### Crystals of space group I4_1/amd: mean nearest-neighbour distance, formation energy, band gap and density

Below you will find 14 crystals of space group I4_1/amd, each with its mean nearest-neighbour distance, formation energy, band gap and density as calculated in GPAW with r2SCAN.

\begin{tabular}{lrrrr}
\hline
crystal & mean nearest-neighbour distance (Å) & formation energy (eV/atom) & band gap (eV) & density (g/cm³) \\
\hline
MgHfN2 & 2.1981 & -1.678 & 1.23 & 8.573 \\
LuTaO4 & 1.9075 & -3.360 & 4.89 & 8.241 \\
LuVO4 & 1.7962 & -3.226 & 3.32 & 6.279 \\
SbO2 & 2.1257 & -1.182 & 0.00 & 5.567 \\
LiSbSe2 & 2.8320 & -0.706 & 0.00 & 5.165 \\
CaCu2O2 & 1.9364 & -1.511 & 1.70 & 5.054 \\
SrGa2 & 2.8307 & -0.541 & 0.00 & 4.976 \\
YVSe4 & 2.3701 & -1.209 & 0.51 & 4.540 \\
YVO4 & 1.8055 & -3.284 & 3.33 & 4.250 \\
TiO2 & 1.9370 & -3.304 & 2.54 & 3.855 \\
ZrS2 & 2.5411 & -1.738 & 0.64 & 3.582 \\
SrSi2 & 2.6148 & -0.411 & 0.00 & 3.480 \\
TiS2 & 2.3890 & -1.366 & 0.00 & 3.086 \\
YVS4 & 2.2477 & -1.473 & 0.83 & 3.078 \\
\hline
\end{tabular}

The formation energy and the band gap mostly move in opposite directions here, with a higher formation energy usually meaning a smaller band gap. The tendency does not hold for CaCu2O2 and ZrS2. Although CaCu2O2 has a higher formation energy (-1.511 eV/atom against -1.738 eV/atom), its band gap (1.70 eV) is larger than that of ZrS2 (0.64 eV). The 6 crystals that contain oxygen have a mean band gap of 2.63 eV, the others one of 0.40 eV. A similar formation energy does not guarantee a similar band gap. LuTaO4 and TiO2 sit at -3.360 eV/atom and -3.304 eV/atom, yet their band gap values are 4.89 eV and 2.54 eV.